Films with (111) faces: work function and density of states near the Fermi level

This table holds calculated work function and density of states near the Fermi level for 6 films with (111) faces. The method was LDA, run in VASP 6.6.1. The geometries come from an earlier relaxation with r2SCAN.

| crystal | crystal structure | film | work function (eV) | DOS within 0.2 eV of the Fermi level (states/eV per atom) |
|---|---|---|---|---|
| Cu3Ag(111) | Cu3Au type | 8.6 Å | 5.06 | 0.262 |
| Cu3Pt(111) | Cu3Au type | 10.6 Å | 5.39 | 0.403 |
| Ga2Au(111) | antifluorite | 10.5 Å | 4.53 | 0.443 |
| IrSi2(111) | fluorite | 9.8 Å | 5.26 | 0.607 |
| Pt3O4(111) | Pm-3n | 6.4 Å | 5.85 | 0.861 |
| V(111) | bcc | 3.4 Å | 4.53 | 1.395 |

The density of states near the Fermi level says little about the work function here. The two do not follow each other in any clear way.